Below are minimum direct gaps of 9 crystals of space group Amm2 that contain oxygen. We calculated them with GPAW at the r2SCAN level. Note on the mass column: these values come from the formulas, not from the calculations.

| crystal | mean atomic mass (u) | minimum direct gap (eV) |
|---|---|---|
| CsScHf2O6 | 63.08 | 4.199 |
| NaScHf2O6 | 52.09 | 4.123 |
| Sr2TaBiO6 | 66.12 | 4.047 |
| Ca2TaBiO6 | 56.61 | 3.833 |
| MgZrTiO5 | 30.42 | 3.631 |
| ZrHfGe2O6 | 51.10 | 3.376 |
| SnPbO3 | 74.78 | 3.039 |
| ZrTiSn2O6 | 47.25 | 2.224 |
| Ba2TaBiO6 | 76.06 | 1.140 |

The minimum direct gap ranges from 1.140 eV for Ba2TaBiO6 to 4.199 eV for CsScHf2O6. Knowing the minimum direct gap tells little about the mean atomic mass here. The minimum direct gap goes up and down along Ca2TaBiO6 3.833 eV, Sr2TaBiO6 4.047 eV, Ba2TaBiO6 1.140 eV. Averaged over the 3 crystals that contain hafnium, the minimum direct gap is 3.899 eV. For the rest it is 2.986 eV.